Maximum shift of a host atom and outward shift of the neighbours across point defects in crystals that contain bromine

In this section we look at 9 point defects in crystals that contain bromine, whose maximum shift of a host atom and outward shift of the neighbours were calculated with rVV10 in the unnamed code and are given in the table below.

```
crystal       crystal structure                                                                  defect  max. shift of a host atom (Å)  mean outward shift of neighbours (Å)
Mo2SBr2                    Cmcm                               S vacancy (4-fold site), cell of 29 atoms                            0.2                                 -0.05
GaNiS2Br2                  Pmm2                                            Ni vacancy, cell of 23 atoms                            0.5                                  0.18
Ru2Br3Cl3                  Amm2                              Br vacancy (site 2 of 2), cell of 31 atoms                            0.2                                  0.11
ThBaBr6                    Pmma                              Br vacancy (7-fold site), cell of 31 atoms                            0.5                                 -0.01
MgGe2Br6                  P-3m1                                     Mg-on-Ge antisite, cell of 36 atoms                            0.1                                 -0.13
Ge3I5Br                    P3m1                              Ge vacancy (site 3 of 3), cell of 35 atoms                            0.1                                 -0.08
FeBr3                       R-3  Fe vacancy, −2.4% biaxial strain in the (0001) plane, cell of 31 atoms                            0.2                                  0.03
In2Bi2As3Br3                  –                       Br vacancy (site 1 of 3), sheet, cell of 19 atoms                            1.0                                 -0.13
SbBr3O                     C2/m                              Br vacancy (site 3 of 3), cell of 29 atoms                            1.4                                 -0.50
```

Within this set of crystals, the outward shift of the neighbours and the maximum shift of a host atom vary without any clear connection between them. In the table, the Ni vacancy in GaNiS2Br2 has the largest outward shift of the neighbours and the Br vacancy in SbBr3O the smallest, with values of 0.18 Å and -0.50 Å respectively.